The data set covers 7 crystals that contain aluminium. Their minimum direct gaps are computed values, from PBE calculations run in Quantum ESPRESSO 7.5. Structures were taken as relaxed with PBEsol prior to the calculations reported here. The column giving mean atomic mass is obtained from each formula and is not an outcome of the calculations.

```
crystal    structure  mean atomic mass (u)  minimum direct gap (eV)
InAlSb2        I-42d                 96.33                    0.578
Al2SbP         P-4m2                 51.67                    0.614
LaAl2BiO6      Fm-3m                 49.78                    2.266
LaYAl2S6         R32                 47.41                    1.397
YAlS3            R32                 42.41                    1.861
Al3InN4       P4/mmm                 31.47                    3.215
Al4GaBN6          Cm                 22.71                    3.891
```

The values of minimum direct gap span from 0.578 eV (InAlSb2) up to 3.891 eV (Al4GaBN6). Crystals with a larger minimum direct gap generally have a lower mean atomic mass, although the pattern is not without exceptions. LaAl2BiO6 and LaYAl2S6 go against this tendency. The minimum direct gap of LaAl2BiO6 is larger (2.266 eV compared with 1.397 eV), but its mean atomic mass, at 49.78 u, is higher than the 47.41 u of LaYAl2S6.